Computed surface energy and mean nearest-neighbour distance of films with (110) faces

We calculated surface energy and mean nearest-neighbour distance for 11 films with (110) faces. The method was PET-OMAD-S+D3(BJ) and the program was UPET. The results are collected in the table below.

| crystal | crystal structure | film | surface energy (J/m²) | mean nearest-neighbour distance (Å) |
|---|---|---|---|---|
| NaBr(110) | rock salt | 12.6 Å | 0.50 | 2.8661 |
| AlSb(110) | zinc blende | 15.2 Å | 0.86 | 2.6299 |
| ZnBeTe2(110) | I-42d | 10.3 Å | 0.70 | 2.4295 |
| GaAs(110) | zinc blende | 16.1 Å | 0.94 | 2.4218 |
| AlP(110) | zinc blende | 13.6 Å | 1.31 | 2.3319 |
| Mg3ZnO4(110) | P4/mmm | 8.5 Å | 1.38 | 2.0861 |
| HfC(110) | zinc blende | 3.6 Å | 2.31 | 2.0545 |
| BAs(110) | zinc blende | 15.3 Å | 2.06 | 2.0351 |
| SnO2(110) | rutile | 16.8 Å | 1.52 | 2.0323 |
| TiO2(110) | rutile | 9.9 Å | 1.31 | 1.8742 |
| TaAlO4(110) | C2/m | 10.9 Å | 1.30 | 1.8422 |

For the surface energy, the two ends of the range are HfC(110) and NaBr(110). HfC(110) sits at the top with 2.31 J/m², and NaBr(110) sits at the bottom with 0.50 J/m². Most crystals with a higher surface energy have a smaller mean nearest-neighbour distance. This is a tendency, not a strict rule. Not every pair fits. Compare HfC(110) (surface energy 2.31 J/m², mean nearest-neighbour distance 2.0545 Å) with TaAlO4(110) (surface energy 1.30 J/m², mean nearest-neighbour distance 1.8422 Å). The surface energy is higher for HfC(110), and yet the mean nearest-neighbour distance is larger. AlP(110) and TaAlO4(110) have nearly the same surface energy, 1.31 J/m² and 1.30 J/m². Their values of mean nearest-neighbour distance, however, differ clearly: 2.3319 Å against 1.8422 Å.